**Maximum atomic spin moment and gap between filled and empty levels of point defects in crystals that contain manganese**

The table below gives the maximum atomic spin moment and gap between filled and empty levels for 11 point defects in crystals that contain manganese, all of them calculated with WC in SIESTA 5.4.2. Before these calculations, I had relaxed all structures with PBEsol.

```
crystal    crystal structure                                                     defect  max. spin moment of an atom (μB)  gap between filled and empty levels (eV)
Mn2FeCuO6                 R3                               Cu vacancy, cell of 39 atoms                             3.738                                      0.00
Mn3Cd2Te5                R3m                                 In-doped, cell of 30 atoms                             4.721                                      0.00
Ba2TiMnO6              Fm-3m                                 Na-doped, cell of 40 atoms                             2.338                                      0.00
MnS                     R-3m                                 Ag-doped, cell of 28 atoms                             4.084                                      0.00
MnBi2Te4                   –  Bi-on-Te antisite (next to 3 Mn), sheet, cell of 28 atoms                             4.472                                      0.00
K6MnO4                P6_3mc                               Mn vacancy, cell of 43 atoms                             4.023                                      0.02
BaMnO3      cubic perovskite                           O interstitial, cell of 41 atoms                             2.458                                      0.08
MnNiF4                  Cmmm        F vacancy (next to 2 Mn and 1 Ni), cell of 23 atoms                             4.545                                      0.09
LiMnO2                  Fddd                           H interstitial, cell of 33 atoms                             4.222                                      0.17
MnCuO2                   P-1                                 Ag-doped, cell of 32 atoms                             3.419                                      0.38
K2MnF4                I4/mmm                  F vacancy (6-fold site), cell of 27 atoms                             4.778                                      0.44
```

- The maximum atomic spin moments and gaps between filled and empty levels in the table do not vary together in any evident manner.
- Of the crystals in the table, 6 contain oxygen. Their maximum atomic spin moment averages 3.366 μB, against 4.520 μB for all others.
- The maximum atomic spin moment ranges from 2.338 μB for Na-doped Ba2TiMnO6 to 4.778 μB for the F vacancy in K2MnF4.